The data set covers 15 films that contain zinc. For each of them the table gives the band gap and mean nearest-neighbour distance, calculated with PBEsol in Quantum ESPRESSO.

```
crystal           crystal structure                    film  band gap (eV)  mean nearest-neighbour distance (Å)
MgZnAu2(110)                      –  9 Å, Zn at the surface            0.0                                2.730
ScZn3(0001)                P6_3/mmc                   6.5 Å            0.0                                2.697
ZnCu(110)                 CsCl type                  10.3 Å            0.0                                2.499
ZnAu(10-10)               NiAs type                   3.4 Å            0.0                                2.486
ZnHgSe2(11-20)                 P3m1                   4.1 Å            2.0                                2.418
ZnCd2SeS2(010)                 Imm2                   6.1 Å            1.6                                2.391
Zn3Se2S(100)                 Cmc2_1                  17.6 Å            1.9                                2.350
Zn2Cd3S5(010)                    Cm                   4.0 Å            2.3                                2.325
MgZn3HgS5(11-20)                R3m                   5.8 Å            2.0                                2.302
Zn5Se2S3(11-20)                 R3m                   7.7 Å            2.4                                2.302
ZnS(10-10)                 wurtzite                  13.1 Å            2.2                                2.277
ZnSiP2(11-20)                   R3m                   3.8 Å            1.5                                2.196
LiZnPS4(100)                    I-4                   8.6 Å            2.6                                2.119
MgZnO2(010)                      Cm                   8.2 Å            2.1                                1.921
Zn2GeO4(110)                  I-42d                  12.6 Å            2.0                                1.813
```

The mean nearest-neighbour distance is largest for MgZnAu2(110), at 2.730 Å, and smallest for Zn2GeO4(110), at 1.813 Å. The mean nearest-neighbour distance and the band gap tend to run against each other: where the mean nearest-neighbour distance is larger, the band gap is mostly smaller. Zn5Se2S3(11-20) has a larger mean nearest-neighbour distance than Zn2GeO4(110) (2.302 Å against 1.813 Å), yet its band gap is larger (2.4 eV against 2.0 eV).